## Calculated substitution energy and change in volume per atom of point defects in crystals that contain tungsten

This table covers 9 point defects in crystals that contain tungsten. For each crystal it gives the substitution energy and change in volume per atom. The values come from calculations with PET-MAD-S 1.6, run in UPET.

| crystal | crystal structure | defect | substitution energy (eV) | change in volume (%) |
|---|---|---|---|---|
| WSiC2 | P3m1 | N-doped, cell of 32 atoms | -1.56 | -0.73 |
| Al10WMo | P312 | Zn-doped, cell of 36 atoms | 0.64 | -0.07 |
| WMo2 | I4/mmm | Ta-doped, cell of 27 atoms | -0.34 | 0.36 |
| HfWCN | P3m1 | B-doped, cell of 36 atoms | 0.75 | 0.55 |
| WN | WC type | Rh-doped, cell of 36 atoms | 0.40 | 0.58 |
| WMo7N8 | Pmm2 | Ta-doped, cell of 32 atoms | -1.32 | 0.70 |
| Ti7WC4 | R3m | Cl-doped, cell of 24 atoms | 1.66 | 2.23 |
| Ti5WC6 | C2/m | Cl-doped, cell of 36 atoms | 0.98 | 3.35 |
| WMoN2 | P3m1 | Cl-doped, cell of 32 atoms | 3.35 | 3.41 |

Where the substitution energy is higher, the change in volume per atom is usually larger too. Compare Zn-doped Al10WMo with Ta-doped WMo7N8. The substitution energy is higher for Zn-doped Al10WMo (0.64 eV against -1.32 eV). The change in volume per atom is smaller for Zn-doped Al10WMo (-0.07 % against 0.70 %). This runs against the tendency.

These defects are uncharged. Their energies refer to atoms exchanged with the pure elements.